The table below gives the effective electron mass and effective hole mass of 11 crystals of space group Cm, calculated with LAK in VASP 6.6.1. The calculations used crystal structures that had previously been relaxed with PBEsol.

```
crystal      electron mass (mₑ)  hole mass (mₑ)
Cs2Ge2I3Br3               0.087            0.05
Cd3HgTe2S2                0.093            0.24
K2Ge2I3Br3                0.099            0.06
Si5Ge5PbC                 0.100            0.12
BiSbTe2Se                 0.146            0.07
Zn3CdO4                   0.169            0.53
MgZnCd4O6                 0.176            0.53
Mg3CdTe4                  0.203            0.44
Y2Sc2AlN5                 0.338            0.61
Be3CdTe4                  0.474            0.40
Y2ZrHfO7                  0.491            1.80
```

The effective electron mass ranges from 0.087 mₑ for Cs2Ge2I3Br3 to 0.491 mₑ for Y2ZrHfO7. There is a general tendency for the effective hole mass to be larger where the effective electron mass is larger.

This does not hold for Be3CdTe4 and Zn3CdO4. The effective electron mass of Be3CdTe4 is larger, at 0.474 mₑ against 0.169 mₑ, but its effective hole mass is smaller, at 0.40 mₑ against 0.53 mₑ. The mean effective electron mass is 0.095 mₑ for the 3 crystals that contain germanium, against 0.261 mₑ for the rest.